Calculations with SevenNet-l3i5+D3(BJ) in SevenNet supplied the elastic constant C12 and minimum optical phonon frequency shown for the 13 crystals that contain indium in this table. No calculation lies behind the mean atomic mass, which is determined by the composition given in the formula.

| crystal | structure | mean atomic mass (u) | C12 (GPa) | min. optical phonon at Γ (cm⁻¹) |
|---|---|---|---|---|
| Na2InH4O4F | P4/nmm | 21 | 31.9 | -32.42 |
| Ga3InS4 | P3m1 | 57 | 39.7 | 14.72 |
| GaInS2 | P-6m2 | 62 | 33.0 | 17.02 |
| GaInSe2 | R3m | 86 | 33.7 | 33.68 |
| InBiPCl | R3m | 98 | 26.5 | 55.75 |
| ScInCdO4 | R3m | 48 | 127.0 | 56.24 |
| YSc5In2N8 | R3m | 41 | 119.3 | 62.15 |
| ScZnInO4 | R3m | 41 | 140.7 | 77.50 |
| YInO3 | R32 | 50 | 132.4 | 128.99 |
| AlIn3O6 | R3 | 47 | 151.2 | 132.41 |
| ScGa2InO6 | R3 | 40 | 154.7 | 144.85 |
| Sc3InO6 | R3 | 35 | 150.2 | 157.47 |
| GaInB2N4 | P-42m | 33 | 149.8 | 165.02 |

The elastic constant C12 ranges from 26.5 GPa for InBiPCl to 154.7 GPa for ScGa2InO6. Sorting the table by minimum optical phonon frequency shows the elastic constant C12 changing in the same direction in most cases, if not in all. Not every pair follows it, however. For InBiPCl the minimum optical phonon frequency is 55.75 cm⁻¹ and for Ga3InS4 it is 14.72 cm⁻¹, so InBiPCl has the higher minimum optical phonon frequency, but its elastic constant C12 of 26.5 GPa is lower than the 39.7 GPa found for Ga3InS4. The same pattern is broken again by GaInB2N4 and AlIn3O6. Here GaInB2N4 shows the higher minimum optical phonon frequency (165.02 cm⁻¹, while AlIn3O6 has 132.41 cm⁻¹), and still the elastic constant C12 of GaInB2N4, 149.8 GPa, is lower than the 151.2 GPa of AlIn3O6. With a minimum optical phonon frequency of 55.75 cm⁻¹ for InBiPCl and 56.24 cm⁻¹ for ScInCdO4, the two are close in this respect, whereas the elastic constant C12 is 26.5 GPa for InBiPCl and 127.0 GPa for ScInCdO4. Some frequencies in the table are listed with a negative sign. These are imaginary frequencies, and their presence means that the structure is not stable as given.